The table below listed the effective hole mass and mean nearest-neighbour distance of 14 crystals that contain zinc, all calculated with PBEsol in the unnamed plane-wave code.

| crystal | hole mass (mₑ) | mean nearest-neighbour distance (Å) |
|---|---|---|
| ZnCd2Te3 (Cm) | 0.2 | 2.7022 |
| MgZnCd2Te4 (I-4) | 0.2 | 2.6983 |
| MgZnCd6Hg2Se10 (P1) | 0.1 | 2.5751 |
| Zn2SeS (P3m1) | 0.3 | 2.3501 |
| Zn2SeS (Cm) | 0.3 | 2.3488 |
| Zn4SeS3 (Pm) | 0.4 | 2.3339 |
| Zn2AlCuS4 (I-42m) | 0.6 | 2.2820 |
| Sr2MgZnF8 (P4/mmm) | 2.0 | 2.2734 |
| ZnBeS2 (Pmc2_1) | 0.6 | 2.1537 |
| Ba2ZnH6 (I4/mmm) | 0.3 | 2.1391 |
| Zn3CdS2O2 (Amm2) | 0.4 | 2.0799 |
| ZnRh2O4 (spinel) | 2.3 | 2.0056 |
| MgZn3Cd2O6 (Cm) | 0.5 | 1.9950 |
| MgZn2CdO4 (Pm) | 0.5 | 1.9856 |

The mean nearest-neighbour distance was largest for ZnCd2Te3 and smallest for MgZn2CdO4, with values of 2.7022 Å and 1.9856 Å. Crystals with a larger effective hole mass mostly had a smaller mean nearest-neighbour distance, though the tendency was not strict. For Zn2AlCuS4 compared with Zn3CdS2O2, the tendency was reversed. The effective hole mass was 0.6 mₑ against 0.4 mₑ, while the mean nearest-neighbour distance was 2.2820 Å against 2.0799 Å, so Zn2AlCuS4 had the larger effective hole mass and still the larger mean nearest-neighbour distance. Likewise, Sr2MgZnF8 did not follow the pattern. Its effective hole mass was 2.0 mₑ, larger than the 0.5 mₑ of MgZn3Cd2O6, while its mean nearest-neighbour distance was 2.2734 Å and thus larger than the 1.9950 Å found for MgZn3Cd2O6.

The calculations said nothing about whether every one of these crystals can be synthesised. Some are known only as predictions.